# Computed density and volume per atom of crystals of four elements

The table lists the density and volume per atom of 10 crystals of four elements, which we calculate with PBE in VASP 6.6.1. We take the mean atomic mass directly from the formula, not from the calculations.

```
crystal      structure  density (g/cm³)  mean atomic mass (u)  volume per atom (Å³)
Ti4CrWN6          C2/m              7.4                  42.6                   9.6
TiVSi3Ge            C2              5.1                  42.6                  13.9
La3Al2RuO9      P4/mmm              6.8                  47.7                  11.6
HfTi2MoN4         P3m1              8.6                  53.3                  10.2
MgMoPb2O6         I4/m              8.1                  63.1                  12.9
HfCo2PdSi4          Pm              7.7                  64.4                  13.9
NbWMoC3           P3m1             10.4                  68.1                  10.8
Ta2Al4CuPt        Cmmm              9.5                  91.1                  15.9
InSbTe2Se         Imm2              6.3                 114.2                  29.9
Cd3PbTe2Se2        R3m              7.2                 119.7                  27.6
```

Sorting by volume per atom, we find that the mean atomic mass mostly rises along with it. TiVSi3Ge departs from this tendency. Its volume per atom is larger than that of NbWMoC3 (13.9 Å³ against 10.8 Å³), but its mean atomic mass is lower (42.6 u against 68.1 u).

The mean volume per atom is 11.2 Å³ among the 3 crystals that contain titanium and 17.5 Å³ among the others. The volume per atom spans from 9.6 Å³ for Ti4CrWN6 to 29.9 Å³ for InSbTe2Se.